**Maximum shift of a host atom and defect formation energy across a set of point defects in crystals that contain lithium**

None of the values in this table are measured. The maximum shift of a host atom and defect formation energy of these 11 point defects in crystals that contain lithium come from LDA calculations carried out in VASP.

\begin{tabular}{lrrrr}
\hline
crystal & crystal structure & defect & max. shift of a host atom (Å) & defect formation energy (eV) \\
\hline
Li2TaSbO6 & R3 & Li vacancy (site 1 of 2), cell of 39 atoms & 0.116 & 5.527 \\
Li3ClO & Pm-3m & Cl vacancy, cell of 39 atoms & 0.010 & 4.855 \\
Li2TaNbO6 & R3 & Li-on-Nb antisite, cell of 40 atoms & 0.211 & 13.570 \\
LiInO & Cmmm & Li vacancy, −0.8\% biaxial strain in the (110) plane, cell of 23 atoms & 0.409 & 3.144 \\
KLiMnO2 & C2/m & O vacancy (5-fold site), cell of 29 atoms & 0.157 & 5.793 \\
Li2MnO3 & C2/m & Mn-on-Li antisite (site 2 of 3), cell of 36 atoms & 0.093 & 2.703 \\
LiAlO2 & R-3m & O vacancy, cell of 27 atoms & 0.062 & 7.494 \\
LiMg2Ga & Heusler & Li-on-Ga antisite, cell of 32 atoms & 0.024 & 0.556 \\
Ba2LiOsO6 & Fm-3m & O vacancy, cell of 29 atoms & 0.403 & 3.686 \\
LiNbO3 & R3c & F interstitial, cell of 41 atoms & 0.805 & 0.190 \\
Li2Y & cubic Laves & O interstitial, cell of 25 atoms & 0.198 & -6.308 \\
\hline
\end{tabular}

If you look for a link between maximum shift of a host atom and defect formation energy in these data, you will not find a clear one. The maximum shift of a host atom runs from 0.010 Å for the Cl vacancy in Li3ClO up to 0.805 Å for the F interstitial in LiNbO3. The defects are neutral, and their energies are for atoms exchanged with the pure elements.